We start with a table of 7 crystals that contain copper. Its columns show the effective electron mass and density, each calculated with GPAW 26.7.0 at the PBEsol level.

```
crystal	structure	electron mass (mₑ)	density (g/cm³)
AlCuSeS	Cc	0.16	4.244
ZnCu2GeS4	I-42m	0.10	4.460
AlCuAs2P2	C2	0.26	4.501
MgCuAgSiSe4	I-4	0.11	4.855
CsCu2F3	Cmcm	1.39	5.333
CuBSe2	I-42d	0.42	5.809
HfCu2WO6	R-3	0.55	8.757
```

In most cases, a crystal whose density is higher also has a larger effective electron mass. Compared with AlCuSeS, ZnCu2GeS4 has the higher density (4.460 g/cm³ against 4.244 g/cm³), yet its effective electron mass of 0.10 mₑ is smaller than the 0.16 mₑ of AlCuSeS.